Computed defect formation energy, outward shift of the neighbours and maximum gap near the Fermi level across point defects in crystals that contain cadmium

This table covers 11 point defects in crystals that contain cadmium. It shows defect formation energy, outward shift of the neighbours and maximum gap near the Fermi level. Each value is a PBEsol result from VASP.

| crystal | crystal structure | defect | defect formation energy (eV) | mean outward shift of neighbours (Å) | max. gap near the Fermi level (eV) |
|---|---|---|---|---|---|
| MgZnCd2O4 | R3m | Cd-on-Zn antisite, cell of 32 atoms | 0.859 | 0.17 | 0.203 |
| Cd2AsI | R3m | Cd-on-As antisite, cell of 28 atoms | 1.628 | −0.22 | 0.587 |
| MgZn2CdO4 | P3m1 | Zn-on-Cd antisite, cell of 32 atoms | −1.140 | −0.17 | 0.596 |
| Li4CdP2 | R-3m | Li-on-Cd antisite, cell of 28 atoms | 0.225 | −0.03 | 0.685 |
| Zn2Cd4Se3S3 | P3m1 | Se vacancy (next to 1 Cd and 3 Zn), cell of 35 atoms | 3.176 | −0.05 | 0.857 |
| Cd2TeSe | R3m | Te vacancy, cell of 27 atoms | 2.010 | −0.40 | 0.872 |
| ZnCd3S4 | P3m1 | Cd vacancy (site 2 of 3), cell of 31 atoms | 3.803 | −0.16 | 1.279 |
| Mg3Zn2CdO6 | Cm | O vacancy (site 6 of 6), cell of 23 atoms | 3.609 | −0.06 | 1.664 |
| MgZnCd2S4 | P3m1 | S vacancy (next to 1 Cd and 3 Mg), cell of 31 atoms | 3.489 | −0.24 | 1.674 |
| Cs2CdPbF6 | Fm-3m | Cs vacancy, cell of 39 atoms | 4.402 | 0.18 | 3.595 |
| Mg3CdF8 | P2/m | Mg vacancy (site 2 of 2), cell of 23 atoms | 12.937 | 0.21 | 4.800 |

Look at defect formation energy and maximum gap near the Fermi level side by side. A higher defect formation energy usually comes with a larger maximum gap near the Fermi level. Not every crystal fits. The Cd-on-Zn antisite in MgZnCd2O4 has a higher defect formation energy than the Zn-on-Cd antisite in MgZn2CdO4 (0.859 eV against −1.140 eV), but a smaller maximum gap near the Fermi level (0.203 eV against 0.596 eV). The largest maximum gap near the Fermi level belongs to the Mg vacancy in Mg3CdF8 (4.800 eV). The smallest maximum gap near the Fermi level belongs to the Cd-on-Zn antisite in MgZnCd2O4 (0.203 eV).

Two points about the defects. They are neutral, and their energies assume atoms are exchanged with the pure elements.